### Point defects in crystals that contain oxygen: substitution energy and maximum gap near the Fermi level

This table gives calculated values of substitution energy and maximum gap near the Fermi level for 13 point defects in crystals that contain oxygen. The calculations were done with PBEsol in Quantum ESPRESSO.

| crystal | crystal structure | defect | substitution energy (eV) | max. gap near the Fermi level (eV) |
|---|---|---|---|---|
| LiAg3O2 | Ibam | Zn-doped, cell of 24 atoms | 1.8 | 0.37 |
| BaSrTi2O6 | P4mm | Fe-doped, cell of 40 atoms | 6.3 | 0.49 |
| NaTlO2 | R-3m | In-doped, cell of 28 atoms | -2.3 | 0.75 |
| GeSnO4 | P-42_1m | In-doped, cell of 24 atoms | 2.1 | 1.10 |
| LiTa2AgO6 | R3 | Mo-doped, cell of 40 atoms | 3.8 | 1.27 |
| GaIn3O6 | R3 | Zn-doped, cell of 40 atoms | 2.6 | 1.32 |
| Li7NbO6 | R3 | Hg-doped, cell of 28 atoms | 5.5 | 1.82 |
| BaO2 | I4/mmm | Sr-doped, cell of 24 atoms | 0.1 | 2.14 |
| ZrTiPb2O6 | I4mm | Br-doped, cell of 30 atoms | 3.9 | 2.27 |
| Ga2O3 | R-3c | Si-doped, cell of 40 atoms | -0.3 | 2.55 |
| BaZrO3 | cubic perovskite | Sr-doped, cell of 40 atoms | 0.2 | 3.18 |
| Li2TiSiO5 | P4/nmm | Zr-doped, cell of 36 atoms | -0.3 | 3.31 |
| YClO | P4/nmm | S-doped, −1.5% biaxial strain in the (001) plane, cell of 24 atoms | 2.9 | 3.78 |

Sorting the table by substitution energy does not put the maximum gap near the Fermi level into any recognisable order. Of the crystals in the table, Fe-doped BaSrTi2O6 has the highest substitution energy, at 6.3 eV, and In-doped NaTlO2 has the lowest, at -2.3 eV. Each defect is neutral, and its energy is given for atoms exchanged with the pure elements.